We start with 14 crystals of space group R3m that contain antimony. Their bulk modulus, elastic constant C44 and mean nearest-neighbour distance were calculated with MACE-MPA-0+D3(BJ) in MACE, and the table shows the results.

| crystal | bulk modulus (GPa) | C44 (GPa) | mean nearest-neighbour distance (Å) |
|---|---|---|---|
| Ga5SbAs2P2 | 72.3 | 31.82 | 2.4130 |
| Al4SbAsP2 | 86.5 | 31.78 | 2.4021 |
| Al5SbAs2P2 | 86.7 | 31.25 | 2.4095 |
| Al5Sb2As3 | 73.8 | 26.26 | 2.4851 |
| Al7Sb3As4 | 73.2 | 25.84 | 2.5000 |
| BiSbTeSe2 | 37.1 | 19.31 | 2.9096 |
| CuSiSbS | 62.9 | 19.29 | 2.2729 |
| Ga4CdSb4S | 53.7 | 19.03 | 2.5774 |
| Ga4In3Sb4As3 | 52.5 | 18.84 | 2.5983 |
| In5SbAs2P2 | 58.4 | 16.74 | 2.6102 |
| InCdSbS | 47.5 | 12.69 | 2.6203 |
| InSbSe3 | 38.2 | 11.79 | 2.7706 |
| Bi3Sb5 | 30.2 | 11.66 | 2.9546 |
| AgBiSbI | 25.9 | 4.34 | 2.9453 |

The bulk modulus ranges from 25.9 GPa for AgBiSbI up to 86.7 GPa for Al5SbAs2P2. As a rule, though not without exceptions, the crystals whose bulk modulus is higher have a smaller mean nearest-neighbour distance. One exception is worth pointing out: Al5Sb2As3 has a higher bulk modulus than CuSiSbS (73.8 GPa against 62.9 GPa), but its mean nearest-neighbour distance is larger, 2.4851 Å compared with 2.2729 Å. For Al5SbAs2P2 86.7 GPa, Ga5SbAs2P2 72.3 GPa, In5SbAs2P2 58.4 GPa, where one element is replaced by the next one down the same group, the bulk modulus goes down at each step.